Results for crystals of space group P-4m2: elastic constant C11, maximum zone-centre phonon frequency without LO shift, elastic constant C12 and elastic constant C13

This step of the workflow collects the elastic constant C11, maximum zone-centre phonon frequency without LO shift, elastic constant C12 and elastic constant C13 of 14 crystals of space group P-4m2, each calculated with PBEsol using VASP.

| crystal | C11 (GPa) | max. phonon at Γ, no LO shift (cm⁻¹) | C12 (GPa) | C13 (GPa) |
|---|---|---|---|---|
| Na3Ag3I2O2 | 60.1 | 395.55 | 34.64 | 39 |
| TlCuTe2 | 70.3 | 172.90 | 27.47 | 39 |
| InAgSe2 | 78.1 | 202.41 | 35.65 | 49 |
| In3AsP2 | 110.9 | 319.13 | 28.88 | 50 |
| Al3CuAs2Te2 | 114.0 | 369.69 | 30.44 | 51 |
| BeHgS2 | 118.5 | 530.57 | 38.31 | 65 |
| AlIn5P6 | 123.2 | 405.20 | 32.11 | 55 |
| CuInS2 | 124.2 | 301.41 | 41.66 | 65 |
| Al3CuAs2Se2 | 127.9 | 393.31 | 34.43 | 57 |
| Pt2IN | 139.6 | 606.87 | 81.12 | 132 |
| Al3CuAs2S2 | 143.9 | 431.38 | 36.67 | 63 |
| Al2TeC | 154.5 | 648.77 | 60.13 | 65 |
| LiAgSnN2 | 187.4 | 571.01 | 82.68 | 56 |
| Al2CS | 245.6 | 712.59 | 26.12 | 82 |

The maximum zone-centre phonon frequency without LO shift mostly follows the elastic constant C11, so that a higher elastic constant C11 tends to come with a higher maximum zone-centre phonon frequency without LO shift. One exception is CuInS2 compared with Na3Ag3I2O2: its elastic constant C11 is higher, 124.2 GPa against 60.1 GPa, but its maximum zone-centre phonon frequency without LO shift of 301.41 cm⁻¹ is lower than the 395.55 cm⁻¹ of Na3Ag3I2O2. The calculations describe the crystals as given, but they do not establish that all of them can be made. Some have so far existed only on paper.